Maximum gap near the Fermi level, change in volume per atom and distance to the site's neighbours in point defects in crystals that contain selenium

Here are 10 point defects in crystals that contain selenium, each with its maximum gap near the Fermi level, change in volume per atom and distance to the site's neighbours as calculated by PBE. The calculations were run in VASP.

| crystal | crystal structure | defect | max. gap near the Fermi level (eV) | change in volume (%) | mean distance to neighbours (Å) |
|---|---|---|---|---|---|
| MgCdSe2 | P6_3mc | 25% Br | 0.813 | 11.749 | 2.9949 |
| KNaSe | Pnma | 25% Cd | 0.973 | 2.315 | 2.9771 |
| Zn3Se2S | P6_3mc | 25% I | 0.592 | 7.760 | 2.9103 |
| MgPb2SeS2 | Immm | Sb-doped, cell of 30 atoms | 0.364 | 1.450 | 2.8365 |
| Pb6SeS5 | P-3m1 | 5.56% Cu | 0.667 | -1.113 | 2.7885 |
| Cd4Te3Se | P-43m | Sb-doped, cell of 32 atoms | 0.270 | -0.152 | 2.7872 |
| Li2Se | antifluorite | 6.25% Zn, +0.5% biaxial strain in the (110) plane | 2.074 | 1.018 | 2.6522 |
| Be4Se3S | P-43m | Br-doped, cell of 32 atoms | 2.584 | 1.874 | 2.4869 |
| Zn2SeS | P3m1 | 25% Li | 1.792 | 0.719 | 2.4800 |
| HfSnSe2S2 | C2 | Al-doped, cell of 30 atoms | 0.639 | -0.951 | 2.3333 |

Of all the crystals in the table, MgCdSe2 with 25% Br has the largest distance to the site's neighbours, at 2.9949 Å, and Al-doped HfSnSe2S2 has the smallest, at 2.3333 Å. As a rule of thumb, the change in volume per atom follows the distance to the site's neighbours here. A crystal whose distance to the site's neighbours is larger mostly has a change in volume per atom that is larger. Compare Pb6SeS5 with 5.56% Cu and Br-doped Be4Se3S: the distance to the site's neighbours is larger for Pb6SeS5 with 5.56% Cu (2.7885 Å, against 2.4869 Å), while the change in volume per atom is smaller (-1.113 %, against 1.874 %).